These 8 sheets that contain gallium are listed with their in-plane Young's modulus, mean nearest-neighbour distance and band gap, which we calculated with PBEsol in VASP 6.6.1.

| crystal | in-plane Young's modulus (N/m) | mean nearest-neighbour distance (Å) | band gap (eV) |
|---|---|---|---|
| GaInCl6 | 23 | 2.3933 | 4.00 |
| GaCl3 | 30 | 2.3663 | 3.97 |
| Al2GaIn3Se3S3 | 63 | 2.4788 | 2.15 |
| AlGa2In3Se3S3 | 63 | 2.4799 | 2.04 |
| Ga6Te3Se2S | 65 | 2.4766 | 1.11 |
| CrGaS2I2 | 73 | 2.5018 | 0.44 |
| CrGaS2Br2 | 76 | 2.4303 | 0.38 |
| GaAuTeSe | 13 | 2.5170 | 0.00 |

GaInCl6 has the largest band gap in the table, 4.00 eV, while GaAuTeSe has the smallest, 0.00 eV. Mean nearest-neighbour distance and band gap roughly move against each other: where the mean nearest-neighbour distance is larger, the band gap is mostly smaller. The trend fails for AlGa2In3Se3S3 and CrGaS2Br2. AlGa2In3Se3S3 leads in mean nearest-neighbour distance, 2.4799 Å to 2.4303 Å, and yet its band gap of 2.04 eV is larger than the 0.38 eV of CrGaS2Br2. The mean band gap is 2.73 eV for the 3 crystals that contain indium and 1.18 eV for all the others.